# Table of band gaps for crystals that contain gallium

Calculations with RPBE in GPAW gave the band gaps shown here for 11 crystals that contain gallium. Structures: relaxed with PBEsol prior to the calculations reported here. The mean atomic mass follows directly from the formula of each crystal and is not a result of the calculations. Some of these crystals exist only on paper, and calculations of this kind do not show which of them can be made.

| crystal | structure | mean atomic mass (u) | band gap (eV) |
|---|---|---|---|
| GaInSbAs | Pmm2 | 95.3 | 0.000 |
| GaIn5As5P | P3m1 | 87.5 | 0.000 |
| CsGaSeO | Pmm2 | 74.4 | 0.000 |
| Ga3As2P | P6_3mc | 65.0 | 0.944 |
| Ga2InP3 | I-4m2 | 57.9 | 1.391 |
| Ga2InN3 | P2_1/m | 49.4 | 0.000 |
| YScGa2N4 | P3m1 | 41.2 | 2.027 |
| GaAlP2 | R3m | 39.7 | 1.683 |
| Ga2O3 | Cmcm | 37.5 | 1.518 |
| GaBP2 | P3m1 | 35.6 | 0.461 |
| GaAlN2 | P3m1 | 31.2 | 3.007 |

Averaged over the 4 crystals that contain indium, the band gap is 0.348 eV. Over the others it is 1.377 eV. Where the band gap is larger, the mean atomic mass is mostly lower. The tendency does not hold in every case. Compare YScGa2N4 and GaBP2: the former has the larger band gap (2.027 eV against 0.461 eV), but its mean atomic mass is higher (41.2 u against 35.6 u).